We report the minimum optical phonon frequency, maximum zone-centre phonon frequency without LO shift, density and mean nearest-neighbour distance of 14 crystals that contain calcium, calculated at the CHGNet 0.3.0 level with the chgnet package.

```
crystal	min. optical phonon at Γ (cm⁻¹)	max. phonon at Γ, no LO shift (cm⁻¹)	density (g/cm³)	mean nearest-neighbour distance (Å)
Ca3In (Fm-3m)	80.18	155.8	3.02	3.477
CaAl2 (cubic Laves)	107.54	304.5	2.43	2.995
BaCaMn2O6 (P4/mmm)	-96.87	396.1	5.30	2.110
SrCaO2 (R-3m)	104.14	417.1	4.18	2.489
BaCaNb2O6 (P4/mmm)	-101.70	428.6	5.49	2.220
SrCaRu2O6 (P4/mmm)	-214.25	708.8	5.71	2.138
Ca2NbFeO6 (P4/mmm)	-159.63	734.4	4.25	2.106
Ca2ScVO6 (P2_1/c)	-304.53	752.7	3.79	2.011
BaCaNbFeO6 (F-43m)	-177.98	806.9	5.29	2.184
SrCaO4 (I422)	104.87	810.3	4.20	1.847
Ca2HfGeO6 (P4/mmm)	-185.87	819.4	5.71	2.077
SrCaZrVO6 (Pmmm)	-190.10	838.5	4.63	2.141
CaTi2GeO6 (Fm-3m)	-344.36	935.5	4.34	2.099
CaB6 (Pm-3m)	91.91	1319.7	2.46	1.857
```

The mean nearest-neighbour distance is largest for Ca3In (3.477 Å) and smallest for SrCaO4 (1.847 Å). The mean nearest-neighbour distance and the maximum zone-centre phonon frequency without LO shift broadly move in opposite directions: where the mean nearest-neighbour distance is larger, the maximum zone-centre phonon frequency without LO shift is mostly lower. Compare SrCaZrVO6 and Ca2ScVO6: the mean nearest-neighbour distance is larger for SrCaZrVO6 (2.141 Å against 2.011 Å), while the maximum zone-centre phonon frequency without LO shift of SrCaZrVO6 is higher (838.5 cm⁻¹ against 752.7 cm⁻¹). The mean nearest-neighbour distance hardly separates SrCaO4 (1.847 Å) from CaB6 (1.857 Å), whereas the maximum zone-centre phonon frequency without LO shift does (810.3 cm⁻¹ versus 1319.7 cm⁻¹). In the phonon table, negative frequencies denote imaginary modes, which indicate that the structure is not stable in this form. Not all of these crystals are known to be makeable, since calculations of this kind cannot show that, and some exist only on paper.